# Computed lattice parameter b and density of crystals of space group Pnma

This table gives calculated values of the lattice parameter b and density for 6 crystals of space group Pnma. All values come from SCAN calculations run in VASP 6.6.1.

| crystal | b (Å) | density (g/cm³) |
|---|---|---|
| TiSi | 3.6264 | 4.30 |
| KPbBr3 | 4.5063 | 4.89 |
| RbPbBr3 | 4.5550 | 5.01 |
| CsPbBr3 | 4.5665 | 5.10 |
| Cs2O | 5.3486 | 5.13 |
| BaO2 | 5.3641 | 5.66 |

The highest density in the table belongs to BaO2 and the lowest density to TiSi. Ranked by density or ranked by lattice parameter b, the crystals come out in the same order, with no exceptions. The series KPbBr3 4.89 g/cm³, RbPbBr3 5.01 g/cm³, CsPbBr3 5.10 g/cm³ replaces one element by the next one down its group, and each replacement raises the density.